## Crystals that contain oxygen: calculated band gap and maximum zone-centre phonon frequency without LO shift

Listed below are 6 crystals that contain oxygen together with their band gap and maximum zone-centre phonon frequency without LO shift. These values were obtained from calculations with r2SCAN performed in VASP.

```
crystal       structure  band gap (eV)  max. phonon at Γ, no LO shift (cm⁻¹)
Sc2GaInO6         P-3m1          2.698                                668.11
ReMoO6             P4mm          0.000                                943.79
CsNO               Amm2          0.000                               1495.58
K2O              rutile          0.974                                277.12
Si2SnPbO8          Cmmm          1.597                                825.38
Cu2O       antifluorite          0.000                                 85.06
```

For these crystals, the maximum zone-centre phonon frequency without LO shift was not a useful guide to the band gap, as the two showed no clear relation.